**Table of Poisson's ratio, Debye temperature and density of states near the Fermi level for crystals of space group P3m1**

The Poisson's ratio, Debye temperature and density of states near the Fermi level in this table rest on calculations with PBEsol in the unnamed code and cover 8 crystals of space group P3m1.

| crystal | Poisson's ratio | elastic Debye temperature (K) | DOS within 0.2 eV of the Fermi level (states/eV per atom) |
|---|---|---|---|
| V3Al2WC2 | 0.209 | 634 | 0.54 |
| Ti2MoCN2 | 0.250 | 819 | 0.46 |
| Ta2VWC2 | 0.280 | 457 | 0.40 |
| TaVC | 0.281 | 489 | 0.39 |
| TiTaSi2C4 | 0.328 | 535 | 0.30 |
| AlCuAg2 | 0.358 | 287 | 0.28 |
| HfNbSi | 0.360 | 274 | 0.62 |
| GaCuAg | 0.387 | 241 | 0.30 |

In most pairs of crystals, the one with the higher Debye temperature has the lower Poisson's ratio. One exception involves TiTaSi2C4 and Ta2VWC2. The Debye temperature of TiTaSi2C4 (535 K) exceeds that of Ta2VWC2 (457 K), while its Poisson's ratio (0.328) is higher than that of Ta2VWC2 (0.280).